Drude plasma energy and c-axis product of resistivity and mean free path in crystals that contain vanadium

Using r2SCAN as implemented in the unnamed plane-wave code, the Drude plasma energy and c-axis product of resistivity and mean free path were computed for 16 crystals that contain vanadium. The table summarizes these values.

\begin{tabular}{lrrr}
\hline
crystal & structure & Drude plasma energy (eV) & c-axis product of resistivity and mean free path (×10⁻¹⁶ Ω m²) \\
\hline
TaV & P4/nmm & 7.0 & 5.5 \\
TaVMoC2 & R3m & 5.6 & 7.0 \\
TaVC2 & R-3m & 5.4 & 11.9 \\
NbVC2 & R-3m & 5.4 & 11.1 \\
NbVCN & R3m & 5.1 & 16.6 \\
NbVSi & P3m1 & 5.0 & 13.6 \\
VMoC2 & R3m & 4.6 & 9.2 \\
ZrVWC2 & R3m & 4.2 & 16.0 \\
TaVGe & P4/nmm & 4.0 & 14.1 \\
TiVSi & P4/nmm & 4.0 & 19.5 \\
V2Sn & I4/mmm & 3.9 & 12.8 \\
TiVGe & I4/mmm & 3.8 & 15.4 \\
ZrTaVN3 & P-6 & 3.2 & 13.5 \\
TaVC & P3m1 & 3.0 & 20.8 \\
VWCN & P3m1 & 1.9 & 44.2 \\
VN & WC type & 1.6 & 79.6 \\
\hline
\end{tabular}

Among the crystals in the table, VN has the largest c-axis product of resistivity and mean free path, at 79.6 ×10⁻¹⁶ Ω m², and TaV the smallest, at 5.5 ×10⁻¹⁶ Ω m². Crystals with a larger c-axis product of resistivity and mean free path tend to have a lower Drude plasma energy, although the relation is not strict. A case that does not fit is that of NbVCN and V2Sn. The c-axis product of resistivity and mean free path is 16.6 ×10⁻¹⁶ Ω m² for NbVCN and 12.8 ×10⁻¹⁶ Ω m² for V2Sn, and the Drude plasma energy is 5.1 eV and 3.9 eV, so the crystal with the larger c-axis product of resistivity and mean free path here has the higher Drude plasma energy. The mean c-axis product of resistivity and mean free path is 38.5 ×10⁻¹⁶ Ω m² among the 4 crystals that contain nitrogen and 13.1 ×10⁻¹⁶ Ω m² among those that do not.